Here are 15 crystals that contain beryllium. For each I give the elastic constant C44, shear modulus, mean nearest-neighbour distance and longitudinal speed of sound as I calculated them at the PET-OMAD-S level with UPET.

```
crystal             C44 (GPa)  shear modulus (GPa)  mean nearest-neighbour distance (Å)  longitudinal speed of sound (km/s)
MgZnBeTe3 (P3m1)           16                   20                                2.556                                 3.9
CaBe2As2 (P-3m1)           37                   47                                2.435                                 5.8
Be3Cd3Se5S (P3m1)          19                   24                                2.321                                 4.3
ZnBeCdTe3 (P3m1)           17                   20                                2.563                                 3.6
Be4Te3Se (P-4m2)           53                   42                                2.366                                 4.9
ZnBe5 (P6/mmm)             84                   88                                2.185                                 8.2
TiBeSi (P6_3/mmc)         123                   81                                2.310                                 7.8
BePd2 (I4/mmm)             69                   71                                2.390                                 5.2
ZnBeS2 (R3m)               40                   44                                2.150                                 6.4
ZnBeHgTe3 (P3m1)           14                   18                                2.564                                 3.3
LiBe2Ge2 (P4/nmm)          33                   39                                2.382                                 5.6
BeAu (CsCl type)           63                   48                                2.537                                 4.0
Zn3Be2Te3Se2 (R3m)         25                   29                                2.404                                 4.2
NaBe2Ge2 (P4/nmm)          31                   39                                2.453                                 5.4
ZnBeS2 (P3m1)              40                   46                                2.155                                 6.5
```

There is a loose tendency for crystals with a larger mean nearest-neighbour distance to have a lower longitudinal speed of sound. CaBe2As2 and Be3Cd3Se5S don't fit the trend. Although CaBe2As2 has the larger mean nearest-neighbour distance (2.435 Å versus 2.321 Å), its longitudinal speed of sound is higher: 5.8 km/s against 4.3 km/s. Take Be3Cd3Se5S and TiBeSi: the mean nearest-neighbour distance hardly differs (2.321 Å against 2.310 Å), while the longitudinal speed of sound goes from 4.3 km/s to 7.8 km/s.